### Data for crystals that contain fluorine: density and net spin moment per atom

The following table contains calculated values of the density and net spin moment per atom for 9 crystals that contain fluorine. The calculations were carried out in Quantum ESPRESSO with PBEsol.

```
crystal	density (g/cm³)	net moment per atom (μB)
Li2MnF5 (C2/c)	3.217	0.500
VCuI2F (P2/m)	5.756	0.000
CsRbMnHgF6 (P4/nmm)	5.006	0.300
AlFeF5 (Immm)	3.605	0.571
Ba2FeF6 (I4/mmm)	5.439	0.444
Cs2KCrF6 (Fm-3m)	4.389	0.300
ZrFeF6 (Fm-3m)	3.280	0.500
FeF3 (ReO3 type)	3.255	1.228
NaNiF3 (Cmcm)	4.163	0.400
```

FeF3 is found to have the largest net spin moment per atom in the table (1.228 μB), while VCuI2F has the smallest (0.000 μB). A higher density tends to go with a smaller net spin moment per atom in this table.

An exception is found in Ba2FeF6 and Cs2KCrF6: Ba2FeF6 has the higher density of the two (5.439 g/cm³ against 4.389 g/cm³), yet its net spin moment per atom is larger than that of Cs2KCrF6 (0.444 μB against 0.300 μB). Although the density of ZrFeF6 (3.280 g/cm³) is close to that of FeF3 (3.255 g/cm³), their net spin moment per atom differs clearly: 0.500 μB against 1.228 μB.